This table covers 17 crystals of space group R3m. It shows effective electron mass, effective hole mass, volume per atom and density. Each value is a PBE result from VASP 6.6.1.

| crystal | electron mass (mₑ) | hole mass (mₑ) | volume per atom (Å³) | density (g/cm³) |
|---|---|---|---|---|
| Ga3B2P5 | 0.35 | 0.2 | 17.1 | 3.75 |
| Cd2Pb3SeS4 | 0.19 | 0.6 | 25.0 | 7.00 |
| Sc4Al2GaN7 | 0.42 | 0.6 | 10.4 | 4.58 |
| Ca2Zn5O7 | 0.23 | 0.9 | 13.9 | 4.44 |
| ZrSi2GeO8 | 0.65 | 1.9 | 21.4 | 2.26 |
| Ga3InP4 | 0.09 | 0.2 | 22.2 | 4.19 |
| Al3InAs4 | 0.07 | 0.2 | 25.0 | 4.12 |
| GaAl3As4 | 0.08 | 0.2 | 23.6 | 3.96 |
| ZrSiC2 | 0.49 | 0.8 | 13.5 | 4.42 |
| Mg2Cd3Te4Se | 0.10 | 0.3 | 34.1 | 4.75 |
| Al5SbAs4 | 0.10 | 0.3 | 24.8 | 3.72 |
| MgSnO3 | 0.19 | 1.5 | 13.9 | 4.57 |
| Al8AsP7 | 0.33 | 0.4 | 21.2 | 2.49 |
| Nb2MnCoSb2 | 0.30 | 0.6 | 17.8 | 8.44 |
| Zn3CdSe4 | 0.08 | 0.2 | 25.1 | 5.16 |
| Zn7Se5S2 | 0.11 | 0.3 | 22.6 | 4.81 |
| Zn4CdSeS4 | 0.13 | 0.4 | 21.9 | 4.40 |

The highest density belongs to Nb2MnCoSb2 (8.44 g/cm³). The lowest density belongs to ZrSi2GeO8 (2.26 g/cm³). Effective electron mass and density do not follow each other in any clear way in this set.